All elastic constant C11 and volume per atom values for the 8 crystals that contain bismuth below were calculated in Quantum ESPRESSO at the PBEsol level.

```
crystal                    C11 (GPa)  volume per atom (Å³)
Cs3Bi (Fm-3m)                     12                  48.3
Na3Bi (Fm-3m)                     24                  27.4
KBiS2 (R-3m)                      81                  26.6
AlGaBiP (P3m1)                    92                  25.5
Sr3BiN (Pm-3m)                   104                  27.6
LiBiO3 (R-3)                     167                  12.5
LiBiO3 (R3c)                     175                  11.7
GaBiO3 (cubic perovskite)        317                  11.4
```

In general, a larger volume per atom goes along with a lower elastic constant C11 in this set. The tendency does not hold for every pair. Sr3BiN has the larger volume per atom (27.6 Å³ against 26.6 Å³ for KBiS2), yet its elastic constant C11 of 104 GPa is higher than that of KBiS2, at 81 GPa. For the 3 crystals that contain oxygen, the mean volume per atom comes to 11.9 Å³, and for the others to 31.1 Å³. Among the entries, Cs3Bi has the largest volume per atom at 48.3 Å³, while GaBiO3 has the smallest, at 11.4 Å³.